Calculated layer spacing, mean nearest-neighbour distance and interlayer binding energy for sheets that contain sulfur

I ran SevenNet-l3i5+D3(BJ) calculations in SevenNet 0.13.0 for 7 sheets that contain sulfur. The table gives their layer spacing, mean nearest-neighbour distance and interlayer binding energy.

| crystal | form | layer spacing (Å) | mean nearest-neighbour distance (Å) | binding energy of the two layers (J/m²) |
|---|---|---|---|---|
| GeSeS | parallel, Se over Ge | 5.92 | 2.4767 | 0.314 |
| MoSeS | parallel, S over a hollow | 6.10 | 2.4503 | 0.516 |
| WS2 | parallel, S over S | 6.48 | 2.4110 | 0.400 |
| SnS2 | parallel, S over S | 6.54 | 2.5805 | 0.210 |
| Al2SeS | parallel, Se over a hollow | 7.94 | 2.3880 | 0.206 |
| Ga2SeS | parallel, Se over S | 8.26 | 2.4117 | 0.212 |
| InS | parallel, S over S | 8.71 | 2.5331 | 0.180 |

Interlayer binding energy and layer spacing mostly move in opposite directions. Where the interlayer binding energy is higher, the layer spacing is usually smaller. MoSeS is one case that doesn't fit. Its interlayer binding energy of 0.516 J/m² is higher than the 0.314 J/m² of GeSeS. Its layer spacing of 6.10 Å is larger than the 5.92 Å of GeSeS. SnS2 and Al2SeS have nearly the same interlayer binding energy, 0.210 J/m² and 0.206 J/m². Their layer spacing differs clearly, 6.54 Å against 7.94 Å. For layer spacing, InS is at the top with 8.71 Å. GeSeS is at the bottom with 5.92 Å.